# Calculated band gaps of crystals that contain caesium

This section reports band gaps of 10 crystals that contain caesium, computed with HSE06 in PySCF 2.15.1. Structures were taken from a prior relaxation with r2SCAN. The mean atomic mass requires no calculation beyond the formula of each crystal.

```
crystal,band gap (eV),mean atomic mass (u)
Cs3Bi (Fm-3m),0.742,151.9
CsAu3S2 (P-3m1),2.503,131.3
Cs3Sb (Fm-3m),1.239,130.1
Cs3As (Fm-3m),1.272,118.4
CsSnP (P6_3mc),0.968,94.2
CsGeBr3 (cubic perovskite),1.327,89.1
CsCaBr3 (cubic perovskite),5.585,82.5
CsCu3S2 (P-3m1),2.229,64.6
CsClO3 (R3m),7.002,43.3
CsLi3S2 (P-3m1),3.556,36.3
```

- The band gap and the mean atomic mass broadly move in opposite directions: a larger band gap usually comes with a lower mean atomic mass.
- CsAu3S2 and CsSnP do not follow this tendency. CsAu3S2 has the larger band gap (2.503 eV against 0.968 eV), but its mean atomic mass (131.3 u) is higher than that of CsSnP (94.2 u).
- In the series Cs3As 1.272 eV, Cs3Sb 1.239 eV, Cs3Bi 0.742 eV, where one element is replaced by the next heavier member of its group, the band gap falls monotonically.
- Of the crystals listed, CsClO3 has the largest band gap, at 7.002 eV, and Cs3Bi the smallest, at 0.742 eV.